### Calculated minimum direct gap, electron affinity and surface energy of films with (001) faces

The table below gathers 11 films with (001) faces and gives their minimum direct gap, electron affinity and surface energy, all calculated with PBEsol in VASP.

| crystal | crystal structure | film | minimum direct gap (eV) | electron affinity (eV) | surface energy (J/m²) |
|---|---|---|---|---|---|
| NaAsF6(001) | Fm-3m | 4.0 Å | 5.407 | 4.063 | 0.10 |
| SnF2(001) | P4_12_12 | 6.2 Å | 3.088 | 2.947 | 0.38 |
| ZnO(001) | rock salt | 12.8 Å | 2.197 | 4.418 | 0.76 |
| TiO2(001) | Pnma | 4.5 Å | 2.221 | 4.195 | 0.79 |
| MgZnO2(001) | I4_1/amd | 10.6 Å | 2.808 | 3.150 | 0.86 |
| TaAlO4(001) | C2/m | 6.1 Å | 4.342 | 2.542 | 0.88 |
| MgO(001) | rock salt | 4.2 Å | 3.415 | 1.907 | 1.02 |
| RuTe2(001) | Pa-3 | 12.8 Å | 0.259 | 4.620 | 1.04 |
| LaSbO4(001) | Pbcn | 7.7 Å | 2.194 | 4.135 | 1.19 |
| ZrTiO4(001) | C2/m | 19.4 Å | 2.985 | 5.315 | 1.22 |
| Sc2SnO5(001) | Cmcm | 5.2 Å | 3.198 | 1.908 | 1.48 |

MgO(001) has the smallest electron affinity in the table (1.907 eV), and ZrTiO4(001) the largest (5.315 eV). Broadly speaking, a larger minimum direct gap goes hand in hand with a smaller electron affinity in this table. Not every crystal follows suit. Although ZrTiO4(001) exceeds LaSbO4(001) in minimum direct gap, with 2.985 eV against 2.194 eV, its electron affinity of 5.315 eV is larger than that of LaSbO4(001), which is 4.135 eV. Likewise, the minimum direct gap of NaAsF6(001) is larger than that of Sc2SnO5(001), 5.407 eV against 3.198 eV, and still its electron affinity is larger, with 4.063 eV for NaAsF6(001) compared with 1.908 eV for Sc2SnO5(001).